Listed are 12 crystals that contain zirconium with their band gaps, as calculated with HSE06 in the unnamed plane-wave code. Before the calculations, each structure was relaxed with PBEsol. Mean atomic masses follow from the chemical formulas and are not results of the calculations.

| crystal | structure | band gap (eV) | mean atomic mass (u) |
|---|---|---|---|
| ZrTaV4 | I2_12_12_1 | 0.00 | 79 |
| ZrTi | P-3m1 | 0.00 | 70 |
| ZrTiPb2O6 | P4mm | 2.96 | 65 |
| Ba3SrZr2Pb2O12 | I4mm | 1.70 | 64 |
| Ba2ZrSnO6 | P4/mmm | 4.02 | 58 |
| Ba2ZrRuO6 | Fm-3m | 0.00 | 56 |
| Zr3SnC4 | P-43m | 1.27 | 55 |
| Sr2ZrHfO6 | P4/mmm | 5.10 | 54 |
| Zr2WMoO10 | Cm | 1.89 | 44 |
| ZrO2 | P4_2/nmc | 5.71 | 41 |
| ZrGeO4 | P4/nbm | 5.38 | 38 |
| Ca2ZrTiO6 | I4/m | 4.52 | 32 |

- Crystals with a larger band gap mostly have a lower mean atomic mass.
- Against this tendency, ZrTiPb2O6 has a larger band gap than Ba2ZrRuO6 (2.96 eV against 0.00 eV) and still a higher mean atomic mass (65 u against 56 u).
- The mean band gap is 3.48 eV for the 9 crystals that contain oxygen and 0.42 eV for the remainder.